**Crystals that contain potassium: density, band gap and volume per atom**

Calculated with PBE+D3 in SIESTA 5.4.2: density, band gap and volume per atom of 7 crystals that contain potassium. The formula alone gives the mean atomic mass. It is not an output of the calculations.

```
crystal,structure,density (g/cm³),mean atomic mass (u),band gap (eV),volume per atom (Å³)
KClO3,R3m,2.56,24.51,4.5,15.9
K2S,antifluorite,1.81,36.75,2.5,33.6
K4ZnAsP,R3m,2.22,46.81,0.9,35.1
K4CdP2,R-3m,2.20,47.25,0.9,35.7
KLiBr2,P4/mmm,2.89,51.46,4.1,29.6
KMgBi,P4/nmm,4.50,90.79,0.4,33.5
K2SnTe3,Cmce,4.37,96.62,0.8,36.7
```

Crystals with a larger band gap mostly have a lower mean atomic mass. The tendency does not always hold. For KLiBr2, the band gap is larger than for K4ZnAsP (4.1 eV against 0.9 eV), and still its mean atomic mass is higher (51.46 u against 46.81 u). 4.5 eV for KClO3 is the largest band gap listed. The smallest is 0.4 eV, for KMgBi.